**Results for crystals that contain lanthanum: volume per atom and density**

In this table you will find 8 crystals that contain lanthanum. I computed their volume per atom and density with PBE, running GPAW. I have included the mean atomic mass, but it was not calculated in the same sense as the other columns. It comes from the formula alone. As a rule, PBE overestimates volumes a little, so the densities it gives are a little low.

```
crystal     structure  mean atomic mass (u)  volume per atom (Å³)  density (g/cm³)
LaOs3Si2       P6/mmm                127.63                  17.1             12.4
LaGaPd2Sb        Pma2                108.65                  21.6              8.3
LaYGa4Rh6      P6/mmm                 93.68                  17.7              8.8
LaScBi2O6          R3                 69.78                  16.0              7.2
BaLa2TiO6         R32                 55.90                  18.3              5.1
Ba2LaCu3O7       Pmmm                 55.09                  14.3              6.4
KSrLaWO6        F-43m                 54.55                  15.9              5.7
La2MnAl8       P4/mmm                 49.87                  20.4              4.1
```

In this set, the volume per atom and the mean atomic mass appear to vary independently of each other.